## Band gap and interlayer binding energy for sheets that contain antimony

Listed: 13 sheets that contain antimony, with their band gap and interlayer binding energy from PBE+D3(BJ) calculations in GPAW.

| crystal | form | band gap (eV) | binding energy of the two layers (J/m²) |
|---|---|---|---|
| BiSbTe2Se | parallel, Te over Bi | 0.439 | 0.365 |
| Sb2Te2Se | parallel, Se over Te | 0.350 | 0.242 |
| BiSbTeSe2 | parallel, Se over Te | 0.562 | 0.417 |
| BiSbTe3 | parallel, Te over a deeper Te | 0.445 | 0.459 |
| BiSbSe3 | turned 180°, Se over Bi | 0.417 | 0.383 |
| ScSbTe2Se | turned 180°, Se over a deeper Te | 0.341 | 0.387 |
| Sb2TeSe2 | turned 180°, Se over Sb | 0.400 | 0.412 |
| GaSbSe2S | turned 180°, Se over S | 0.490 | 0.228 |
| BiSbTe2S | parallel, Te over Te | 0.466 | 0.413 |
| Sb2Te3 | turned 180°, Te over Sb | 0.430 | 0.433 |
| GaSbTeSe2 | turned 180°, Se over Sb | 0.000 | 0.443 |
| Sb2Se3 | turned 180°, Se over a deeper Se | 0.305 | 0.389 |
| SbAsTeSe2 | turned 180°, Se over Te | 0.467 | 0.413 |

Sorting by band gap gives no clear order in the interlayer binding energy. Average band gap of the 5 crystals that contain bismuth: 0.466 eV. Of the others: 0.348 eV.